We ran LDA calculations in Quantum ESPRESSO for 10 crystals that contain yttrium. The table shows the resulting band gap, minimum optical phonon frequency and electronic permittivity.

<table>
<tr><th>crystal</th><th>structure</th><th>band gap (eV)</th><th>min. optical phonon at Γ (cm⁻¹)</th><th>electronic relative permittivity</th></tr>
<tr><td>YScGaN3</td><td>Imm2</td><td>0.8</td><td>−171.6</td><td>9.92</td></tr>
<tr><td>YScGaN3</td><td>P3m1</td><td>0.7</td><td>97.3</td><td>9.80</td></tr>
<tr><td>YScInN3</td><td>Imm2</td><td>1.1</td><td>121.0</td><td>9.43</td></tr>
<tr><td>YScInN3</td><td>P3m1</td><td>1.1</td><td>107.1</td><td>9.34</td></tr>
<tr><td>YScN2</td><td>P3m1</td><td>1.2</td><td>228.8</td><td>7.25</td></tr>
<tr><td>NaYAsBr</td><td>R3m</td><td>1.9</td><td>75.9</td><td>6.88</td></tr>
<tr><td>YAlN2</td><td>P3m1</td><td>1.9</td><td>171.3</td><td>6.23</td></tr>
<tr><td>YClO</td><td>P4/nmm</td><td>4.7</td><td>109.1</td><td>4.51</td></tr>
<tr><td>Y2O3</td><td>P-3m1</td><td>4.1</td><td>145.2</td><td>4.50</td></tr>
<tr><td>Cs2NaYF6</td><td>Fm-3m</td><td>7.4</td><td>73.4</td><td>2.44</td></tr>
</table>

Across the table, the electronic permittivity ranges from 2.44 for Cs2NaYF6 to 9.92 for YScGaN3 (Imm2). In most cases, the crystal with the larger band gap has the lower electronic permittivity. YScGaN3 (Imm2) is an exception. Its band gap is larger than that of YScGaN3 (P3m1) (0.8 eV against 0.7 eV), but its electronic permittivity is higher (9.92 against 9.80). The 5 crystals that contain scandium have a mean electronic permittivity of 9.15. For the others, the mean is 4.91. Read negative frequencies in the table as imaginary ones. If one occurs, the structure is not stable in this form. Some of these crystals exist only on paper. The calculations do not show whether they can all be made.